**Calculated maximum atomic spin moments of crystals that contain germanium**

For 7 crystals that contain germanium, the table gives the maximum atomic spin moments as calculated with RPBE in SIESTA 5.4.2. The structures used here are those relaxed with PBE. The mean atomic mass is not a calculated result. It follows from the formula.

| crystal | max. spin moment of an atom (μB) | mean atomic mass (u) |
|---|---|---|
| Cu2GeSnO6 (R3) | 0.621 | 41 |
| FeNiGe2O6 (R-3) | 3.739 | 36 |
| Cu2GeO4 (I4_1/amd) | 0.000 | 38 |
| Co2PdRuGe4 (Pm) | 0.663 | 77 |
| TiCo6Si3Ge3 (P3m1) | 0.287 | 54 |
| FeGe (P6/mmm) | 1.459 | 64 |
| Ru2Ge3 (I4/mmm) | 0.456 | 84 |

The mean atomic mass does not follow the maximum atomic spin moment in any evident way in this table. Highest value of maximum atomic spin moment: FeNiGe2O6, 3.739 μB. Lowest value: Cu2GeO4, 0.000 μB.